Each row of the table is one of 17 crystals that contain yttrium. The columns give the birefringence and density. These are results of r2SCAN calculations in the unnamed code.

| crystal | birefringence, extraordinary less ordinary index | density (g/cm³) |
|---|---|---|
| YClO (P4/nmm) | -0.07 | 4.59 |
| NaYSe2 (R-3m) | -0.29 | 4.38 |
| YAlO3 (P6_3/mmc) | -0.05 | 4.63 |
| YScIn2N4 (R-3m) | -0.09 | 6.81 |
| YAgO2 (P6_3/mmc) | -0.06 | 5.76 |
| LuYV2O8 (I-4) | -0.10 | 5.91 |
| YAl3O6 (R3) | -0.04 | 4.60 |
| Ba2YSbO6 (Fm-3m) | 0.00 | 6.44 |
| PaYO4 (I4_1/amd) | 0.05 | 8.26 |
| LiYS2 (I-42d) | 0.05 | 2.60 |
| Ba2YNbO6 (Fm-3m) | 0.00 | 6.06 |
| YGaCO (P6_3mc) | -0.35 | 5.67 |
| NaYS2 (R-3m) | -0.26 | 3.23 |
| Y3AlO6 (R3) | -0.05 | 5.13 |
| Cs2LiYCl6 (Fm-3m) | 0.00 | 3.30 |
| YGaO3 (R-3c) | -0.08 | 6.26 |
| Y2Ti2O7 (Fd-3m) | 0.00 | 4.98 |

There is no clear link between the birefringence and the density in this set.